**Point defects in crystals that contain silicon, calculated distance to the site's neighbours and maximum gap near the Fermi level**

Calculations with PBEsol in VASP gave distance to the site's neighbours and maximum gap near the Fermi level for 11 point defects in crystals that contain silicon, as tabulated below.

| crystal | crystal structure | defect | mean distance to neighbours (Å) | max. gap near the Fermi level (eV) |
|---|---|---|---|---|
| Sr2Si | Pnma | 25% P | 3.354 | 0.312 |
| Si4SnC5 | R3m | 6.25% P | 1.868 | 0.383 |
| Si2GeSn3N8 | Imm2 | Sb-doped, cell of 28 atoms | 2.094 | 0.538 |
| TiSiC2 | P3m1 | 12.5% V, +2% biaxial strain in the (0001) plane | 1.963 | 1.231 |
| CdSi2SnO7 | C2 | Bi-doped, cell of 33 atoms | 2.105 | 1.422 |
| SnSiO4 | C222_1 | 12.5% Cl | 2.088 | 1.607 |
| Si5SnC6 | R3 | 10% In | 2.153 | 1.802 |
| SiGeSn2O8 | Cmmm | Al-doped, cell of 24 atoms | 1.929 | 1.993 |
| Si3Ge3N8 | P-6 | Al-doped, cell of 28 atoms | 1.843 | 3.101 |
| Si3N4 | P6_3/m | 3.12% O | 1.804 | 4.068 |
| SiO2 | C2 | Ge-doped, cell of 24 atoms | 1.739 | 5.168 |

Crystals with a larger maximum gap near the Fermi level mostly have a smaller distance to the site's neighbours. An exception: Si5SnC6 with 10% In has a maximum gap near the Fermi level of 1.802 eV against 0.383 eV for Si4SnC5 with 6.25% P, so the larger value, but a distance to the site's neighbours of 2.153 Å against 1.868 Å, which is larger. Of all entries, Ge-doped SiO2 shows the largest maximum gap near the Fermi level and Sr2Si with 25% P the smallest: 5.168 eV against 0.312 eV. Averaged over the 6 crystals that contain tin, maximum gap near the Fermi level is 1.291 eV. Over the other crystals it is 2.776 eV.